Here we have 18 crystals of the Cu3Au type. For each one the table gives the lattice parameter a, Young's modulus and product of resistivity and mean free path. These are calculated values, from PBEsol runs in VASP.

| crystal | a (Å) | Young's modulus (GPa) | resistivity × mean free path (×10⁻¹⁶ Ω m²) |
|---|---|---|---|
| NiTc3 | 3.74 | 378.9 | 5.259 |
| Ir3Si | 3.79 | 391.6 | 8.449 |
| LaPd3 | 4.15 | 141.4 | 18.641 |
| Au3Pt | 4.04 | 73.8 | 9.534 |
| NiRu3 | 3.70 | 424.3 | 4.447 |
| Pt3Rh | 3.88 | 263.3 | 3.541 |
| ScGa3 | 4.05 | 112.8 | 8.830 |
| TiPd3 | 3.87 | 259.4 | 31.718 |
| Ni3Pt | 3.60 | 268.4 | 4.450 |
| PdPt3 | 3.90 | 198.2 | 4.050 |
| LiAg3 | 3.99 | 81.0 | 9.157 |
| RhRu3 | 3.77 | 541.5 | 4.378 |
| AlPb3 | 4.80 | 25.5 | 8.407 |
| LaIn3 | 4.71 | 83.1 | 11.972 |
| Rh3Ru | 3.77 | 473.0 | 3.932 |
| AlCo3 | 3.53 | 137.9 | 7.748 |
| Pd3Pt | 3.88 | 161.7 | 4.167 |
| Ag3Sn | 4.17 | 73.2 | 9.350 |

Start with the extremes. RhRu3 has the highest Young's modulus in the table, at 541.5 GPa. AlPb3 has the lowest, at 25.5 GPa. The Young's modulus and the lattice parameter a tend to move in opposite directions in this table. A crystal with a higher Young's modulus will most often have a smaller lattice parameter a. A few may break the pattern. Here is a case that breaks the rule. Ir3Si has a Young's modulus of 391.6 GPa, AlCo3 one of 137.9 GPa. So the Young's modulus is higher for Ir3Si. Its lattice parameter a is 3.79 Å, though, and that is larger than 3.53 Å for AlCo3. In this table, 3 crystals contain ruthenium. Their mean Young's modulus is 479.6 GPa. The remaining crystals average 176.7 GPa.